**Calculated work function and mean nearest-neighbour distance for films with (111) faces**

Using VASP and PBE, we determined the work function and mean nearest-neighbour distance of 11 films with (111) faces. The table summarizes these results.

```
crystal        crystal structure                     film  work function (eV)  mean nearest-neighbour distance (Å)
GaNi3(111)            Cu3Au type                    4.1 Å                 4.8                                 2.46
Ni3Au2(111)                    –  10 Å, Au at the surface                 5.0                                 2.47
CoRh(111)                      –   8 Å, Rh at the surface                 5.2                                 2.50
W(111)                       bcc                   14.6 Å                 4.2                                 2.64
Pt2Rh3(111)                    –  11 Å, Pt at the surface                 5.5                                 2.67
Cs2WCl6(111)               Fm-3m                   12.2 Å                 3.8                                 2.68
Cu2Au3(111)                    –  12 Å, Cu at the surface                 4.4                                 2.71
MgTe2(111)                  Pa-3                    8.2 Å                 4.8                                 2.81
MgCd3(111)            Cu3Au type                    7.7 Å                 3.9                                 3.15
Sn(111)                      fcc                   11.2 Å                 4.1                                 3.33
La9Mg2In(111)                  –   9 Å, Mg at the surface                 3.0                                 3.46
```

The largest work function in the table was found for Pt2Rh3(111), at 5.5 eV, and the smallest for La9Mg2In(111), at 3.0 eV. The mean nearest-neighbour distance tended to fall as the work function rose. The comparison of Pt2Rh3(111) with GaNi3(111) ran counter to this: a work function of 5.5 eV against 4.8 eV came with a mean nearest-neighbour distance of 2.67 Å against 2.46 Å, so the mean nearest-neighbour distance of Pt2Rh3(111) was larger. Grouping the crystals showed a mean work function of 3.9 eV for the 3 that contain magnesium, against 4.6 eV for all others.